The table lists the maximum gap near the Fermi level and maximum atomic spin moment of 9 point defects in crystals that contain germanium, calculated with PBE+D3 in SIESTA 5.4.2. The calculations were performed on structures relaxed beforehand with PBEsol.

```
crystal,crystal structure,defect,max. gap near the Fermi level (eV),max. spin moment of an atom (μB)
SiGeO4,C222_1,"Ga-doped, cell of 24 atoms",4.2,0.2
GeO2,P4_12_12,25% Ga,3.2,0.2
Mg2SiGeN4,Pc,"In-doped, cell of 32 atoms",3.1,0.2
SiGe5N8,F-43m,"Ga-doped, cell of 28 atoms",2.0,0.1
SiGe2SnO8,Immm,"Ge vacancy, cell of 35 atoms",1.6,0.6
Si3Ge3N8,Pm,6.25% C,1.5,0.6
GeSn3O8,P2,"Ga-doped, cell of 24 atoms",1.2,0.2
Ge3N4,I-43d,"N vacancy, cell of 27 atoms",0.9,0.1
Si5GeN8,R-3m,"N interstitial, cell of 29 atoms",0.4,0.6
```

With 4.2 eV, Ga-doped SiGeO4 has the largest maximum gap near the Fermi level of all entries, whereas the maximum gap near the Fermi level of the N interstitial in Si5GeN8, 0.4 eV, is the smallest. Maximum atomic spin moment and maximum gap near the Fermi level do not appear to be related in any clear way here.